Overview of band gaps for crystals that contain selenium

For 8 crystals that contain selenium we calculated the band gaps with PBEsol+D3(BJ) in GPAW, and the results are in the table below. Before these calculations, all structures were relaxed with PBE. The mean atomic mass is simply derived from the formula, so it does not depend on the calculations.

```
crystal,mean atomic mass (u),band gap (eV)
ZnBeSe2 (I-42d),58,2.3
MgCdSeS (P3m1),62,1.2
LiInSe2 (Pna2_1),70,1.5
Zn4TeSe2S (Pm),72,0.5
Zn8Te3Se3S2 (Pm),75,0.4
Zn4TeSe3 (P-43m),78,0.8
Mg2Hg2TeSe3 (Cm),102,0.3
Hg4TeSe2S (Pm),140,0.0
```

- The band gap ranges from 0.0 eV for Hg4TeSe2S up to 2.3 eV for ZnBeSe2.
- On the whole, the band gap and the mean atomic mass move in opposite directions: a larger band gap tends to come with a lower mean atomic mass.
- LiInSe2 and MgCdSeS go the other way. Although the band gap of LiInSe2 (1.5 eV) is larger than that of MgCdSeS (1.2 eV), the mean atomic mass of LiInSe2 (70 u) is higher than that of MgCdSeS (62 u).
- Averaged over the 5 crystals that contain tellurium, the band gap is 0.4 eV. For the rest it is 1.7 eV.

The band gaps from PBEsol+D3(BJ) typically fall short of the measured ones.